**Densities of crystals of three elements**

For 18 crystals of three elements, the table gives densities. The values come from PET-OMAD-S calculations that I run in UPET. No calculation goes into the mean atomic mass. The formula fixes it.

\begin{tabular}{lrrr}
\hline
crystal & structure & mean atomic mass (u) & density (g/cm³) \\
\hline
CaMgF4 & P4/mmm & 23.40 & 3.340 \\
MgZn2S3 & P3m1 & 41.87 & 3.429 \\
NaCuCl2 & R-3m & 39.36 & 3.563 \\
ZrMoO6 & Pmm2 & 35.40 & 3.799 \\
Ga3AsP2 & Cmc2\_1 & 57.67 & 4.581 \\
Si2SnC3 & Cmc2\_1 & 35.15 & 4.896 \\
Si2GeN4 & R3m & 26.40 & 4.971 \\
AlGa5N6 & P3m1 & 38.30 & 5.663 \\
V4P2C & P-62m & 39.68 & 5.751 \\
AlGa7N8 & P3m1 & 39.19 & 5.776 \\
GaInSe2 & I4/mcm & 85.62 & 5.778 \\
V6SbN2 & P312 & 50.60 & 6.448 \\
TiHg2Se4 & I-4 & 109.28 & 6.830 \\
AlCuAg & I4mm & 66.13 & 7.784 \\
TaAgP2 & R-3m & 87.69 & 8.883 \\
ZnCu2Pd & Heusler & 74.72 & 9.800 \\
TaVN2 & P-6 & 64.98 & 10.551 \\
ZrTa5C6 & P2/m & 89.00 & 13.219 \\
\hline
\end{tabular}

ZrTa5C6 has the highest density in the table, 13.219 g/cm³, and CaMgF4 the lowest, 3.340 g/cm³. Crystals with a higher mean atomic mass mostly have a higher density as well, though not without exception. Against this tendency, MgZn2S3 has a higher mean atomic mass than Si2GeN4 (41.87 u against 26.40 u) and yet a lower density (3.429 g/cm³ against 4.971 g/cm³). Even with its heavier atoms, MgZn2S3 has the lower density. Each atom takes up 20.28 Å³, compared with 8.82 Å³ in Si2GeN4, and that settles it.